For 12 films with (0001) faces we have calculated the ionisation energy, band gap and electron affinity with PBEsol, and the runs were done in Quantum ESPRESSO 7.5. The results are tabulated below.

| crystal | crystal structure | film | ionisation energy (eV) | band gap (eV) | electron affinity (eV) |
|---|---|---|---|---|---|
| Si(0001) | P6_3/mmc | 15.8 Å, H-capped | 4.5 | 0.5 | 3.95 |
| Ba9Al2GaN9(0001) | – | 8 Å, Al at the surface | 2.9 | 0.6 | 2.31 |
| TiZnO3(0001) | R-3 | 9.2 Å | 6.5 | 3.2 | 3.32 |
| InCu3O2(0001) | R-3m | 13.1 Å | 4.3 | 0.2 | 4.07 |
| Ge15As2N18(0001) | – | 8 Å, As at the surface | 5.6 | 0.9 | 4.65 |
| B6As(0001) | R-3m | 7.9 Å | 5.6 | 1.3 | 4.29 |
| Si3Br(0001) | – | 10 Å, H-capped, Br at the surface | 5.1 | 0.5 | 4.52 |
| Ge15Sb2N18(0001) | – | 8 Å, Sb at the surface | 5.2 | 0.7 | 4.43 |
| In2S3(0001) | R-3c | 5.9 Å | 5.9 | 1.3 | 4.60 |
| SnO2(0001) | P3_221 | 10.4 Å | 7.4 | 1.8 | 5.59 |
| Zr2HfS6(0001) | P-3m1 | 8.7 Å | 5.2 | 0.4 | 4.79 |
| SiSn(0001) | P6_3/mmc | 20.7 Å, H-capped | 4.5 | 0.3 | 4.11 |

On the whole, crystals with a higher ionisation energy also have a larger band gap. The tendency is not without exceptions. Zr2HfS6(0001) goes against this: its ionisation energy is higher than that of Ba9Al2GaN9(0001) (5.2 eV against 2.9 eV), yet its band gap is smaller (0.4 eV against 0.6 eV).